# Computed formation energy and lattice parameter a of crystals of space group P6/mmm that contain silicon

The table lists the formation energy and lattice parameter a of 10 crystals of space group P6/mmm that contain silicon, calculated with MACE-MPA-0 in MACE.

| crystal | formation energy (eV/atom) | a (Å) |
|---|---|---|
| VCo6Si6 | -0.4567 | 4.84 |
| BaHfIr6Si4 | -0.5717 | 5.57 |
| HfSi2 | -0.1562 | 4.05 |
| MgCo6Si6 | -0.4249 | 4.90 |
| LaRu3Si2 | -0.6636 | 5.83 |
| YSi2 | -0.5401 | 4.09 |
| HfCo6Si6 | -0.5612 | 4.89 |
| NbCo6Si6 | -0.4996 | 4.86 |
| CoSi2 | 0.2871 | 4.09 |
| CaZrNi6Si4 | -0.6177 | 5.09 |

CoSi2 has the highest formation energy in the table, 0.2871 eV/atom, and LaRu3Si2 the lowest, -0.6636 eV/atom. A larger lattice parameter a tends to go with a lower formation energy. MgCo6Si6 breaks the pattern relative to YSi2. Its lattice parameter a is larger (4.90 Å against 4.09 Å), and still its formation energy is higher (-0.4249 eV/atom against -0.5401 eV/atom). The lattice parameter a barely separates HfSi2 (4.05 Å) from CoSi2 (4.09 Å), while the formation energy does: -0.1562 eV/atom against 0.2871 eV/atom.